The table below lists the mean nearest-neighbour distance, work function and surface energy of 16 films with (110) faces that contain vanadium, all calculated with PBE in VASP.

```
crystal       crystal structure    film  mean nearest-neighbour distance (Å)  work function (eV)  surface energy (J/m²)
Ta2VC3(110)              I4/mmm   6.6 Å                                 2.10                 3.7                  1.462
NbVC2(110)               P4/mmm   8.7 Å                                 2.08                 3.8                  1.219
V2CN(110)                P4/mmm   8.3 Å                                 2.00                 4.0                  1.091
TiVSi4(110)                F222   8.1 Å                                 2.47                 4.1                  2.320
VB(110)               rock salt   9.1 Å                                 2.10                 4.3                  3.977
VCoSi(110)         half-Heusler   7.7 Å                                 2.27                 4.4                  2.666
VCo2Sn(110)             Heusler   6.4 Å                                 2.52                 4.5                  1.589
VPtSi(110)         half-Heusler   4.1 Å                                 2.41                 4.5                  1.724
VNiSi(110)         half-Heusler   5.8 Å                                 2.32                 4.6                  1.960
VAlCoCu(110)               P4mm   7.8 Å                                 2.40                 4.6                  1.780
VFeCoSi(110)              F-43m   6.0 Å                                 2.37                 4.6                  2.155
V(110)                      bcc  10.6 Å                                 2.52                 4.8                  2.373
VNiPd(110)                 Imm2  10.8 Å                                 2.50                 4.8                  1.920
VNi2(110)                  Immm  10.3 Å                                 2.46                 4.8                  2.220
VAu4(110)                  I4/m   9.2 Å                                 2.79                 4.9                  1.022
VNiPt(110)                 Imm2  10.8 Å                                 2.53                 5.0                  2.016
```

A larger mean nearest-neighbour distance usually goes with a larger work function in this table. TiVSi4(110) and VNiSi(110) run counter to this tendency. TiVSi4(110) has the larger mean nearest-neighbour distance of the two, 2.47 Å against 2.32 Å, but a smaller work function, 4.1 eV against 4.6 eV. A further exception is VCo2Sn(110) compared with VNi2(110): the mean nearest-neighbour distance of VCo2Sn(110) is larger (2.52 Å against 2.46 Å), yet its work function is smaller (4.5 eV against 4.8 eV). Among the crystals listed, VAu4(110) has the largest mean nearest-neighbour distance, at 2.79 Å, while V2CN(110) has the smallest, at 2.00 Å.